Crystals that contain tellurium, with calculated elastic constant C44, minimum direct gap and longitudinal speed of sound

Using Quantum ESPRESSO and LDA, the elastic constant C44, minimum direct gap and longitudinal speed of sound were calculated for 7 crystals that contain tellurium. The results are tabulated below. The mean atomic mass given in the table is derived from the composition alone.

```json
[
  {"crystal": "LiSbTe2 (R-3m)", "C44 (GPa)": 25, "minimum direct gap (eV)": 0.7, "longitudinal speed of sound (km/s)": 3.42, "mean atomic mass (u)": 96},
  {"crystal": "Na2Te (antifluorite)", "C44 (GPa)": 13, "minimum direct gap (eV)": 2.1, "longitudinal speed of sound (km/s)": 3.51, "mean atomic mass (u)": 58},
  {"crystal": "Cs2Te (antifluorite)", "C44 (GPa)": 4, "minimum direct gap (eV)": 2.3, "longitudinal speed of sound (km/s)": 2.13, "mean atomic mass (u)": 131},
  {"crystal": "BeTe (zinc blende)", "C44 (GPa)": 54, "minimum direct gap (eV)": 3.6, "longitudinal speed of sound (km/s)": 4.82, "mean atomic mass (u)": 68},
  {"crystal": "ZnTe (wurtzite)", "C44 (GPa)": 21, "minimum direct gap (eV)": 1.3, "longitudinal speed of sound (km/s)": 3.91, "mean atomic mass (u)": 96},
  {"crystal": "Be2TeSe (I-42d)", "C44 (GPa)": 62, "minimum direct gap (eV)": 2.0, "longitudinal speed of sound (km/s)": 5.30, "mean atomic mass (u)": 56},
  {"crystal": "CaTe (rock salt)", "C44 (GPa)": 20, "minimum direct gap (eV)": 2.3, "longitudinal speed of sound (km/s)": 4.20, "mean atomic mass (u)": 84}
]
```

Of all entries, Be2TeSe shows the highest elastic constant C44 (62 GPa). At the other end stands Cs2Te, with 4 GPa. Taken as a whole, the entries with a higher elastic constant C44 also show a higher longitudinal speed of sound in most cases. LiSbTe2 and CaTe run counter to this tendency. LiSbTe2 has the higher elastic constant C44 of the two, 25 GPa against 20 GPa, but a lower longitudinal speed of sound, 3.42 km/s against 4.20 km/s.